### Carbon-doped crystals, with calculated change in volume per atom and maximum gap near the Fermi level

CP2K was used to calculate the change in volume per atom and maximum gap near the Fermi level of 7 carbon-doped crystals with LDA, and the results were entered in the table.

| crystal | crystal structure | defect | change in volume (%) | max. gap near the Fermi level (eV) |
|---|---|---|---|---|
| Si5Ge3 | Pm | C-doped, cell of 32 atoms | -4.1 | 0.26 |
| GaAlP2 | R3m | C-doped, +4.5% biaxial strain in the (0001) plane, cell of 28 atoms | -2.1 | 0.33 |
| BSb | zinc blende | C-doped, cell of 54 atoms | -0.4 | 0.37 |
| CaCd2P2 | P-3m1 | C-doped, cell of 30 atoms | -2.4 | 0.79 |
| Al5AsP4 | R3m | C-doped, cell of 30 atoms | -3.6 | 1.06 |
| Ca3BN3 | P4/mmm | C-doped, cell of 28 atoms | 0.0 | 1.17 |
| InAlN2 | P3m1 | C-doped, cell of 36 atoms | 0.5 | 1.17 |

The crystals with the larger maximum gap near the Fermi level generally also had the larger change in volume per atom. The tendency did not hold for C-doped Al5AsP4 and C-doped GaAlP2. With a larger maximum gap near the Fermi level (1.06 eV against 0.33 eV), C-doped Al5AsP4 nevertheless had the smaller change in volume per atom of the two (-3.6 % against -2.1 %).